### Table of calculated minimum direct gap, electron affinity and ionisation energy for films that contain aluminium

The following table summarizes the minimum direct gap, electron affinity and ionisation energy calculated for 8 films that contain aluminium, where every calculation used PBE in CP2K. The geometries were taken from earlier relaxations performed with PBEsol.

\begin{tabular}{lrrrrr}
\hline
crystal & crystal structure & film & minimum direct gap (eV) & electron affinity (eV) & ionisation energy (eV) \\
\hline
AlInS3(11-20) & R3c & 12.6 Å & 1.0 & 4.98 & 6.0 \\
Al2GaInSb4(11-20) & R3m & 8.8 Å & 1.1 & 4.00 & 4.7 \\
AlInAsP(11-20) & R3m & 4.1 Å & 2.1 & 3.79 & 5.7 \\
Al3AsN2(11-20) & P3m1 & 6.5 Å & 0.5 & 3.87 & 4.4 \\
YAlN2(11-20) & P3m1 & 3.4 Å & 1.8 & 1.91 & 3.7 \\
AlN(10-10) & wurtzite & 8.1 Å & 2.7 & 3.06 & 5.7 \\
Al2InAsP2(100) & Imm2 & 4.0 Å & 2.1 & 3.81 & 5.8 \\
AlGaInSb3(100) & Imm2 & 11.1 Å & 0.6 & 4.10 & 4.6 \\
\hline
\end{tabular}

Among the crystals in the table, AlN(10-10) has the largest minimum direct gap (2.7 eV), whereas Al3AsN2(11-20) has the smallest (0.5 eV). A smaller electron affinity is mostly found in crystals whose minimum direct gap is larger. For AlInS3(11-20) and Al3AsN2(11-20) the tendency does not hold. With 1.0 eV, the minimum direct gap of AlInS3(11-20) is larger than the 0.5 eV of Al3AsN2(11-20), yet its electron affinity, 4.98 eV, is larger than 3.87 eV.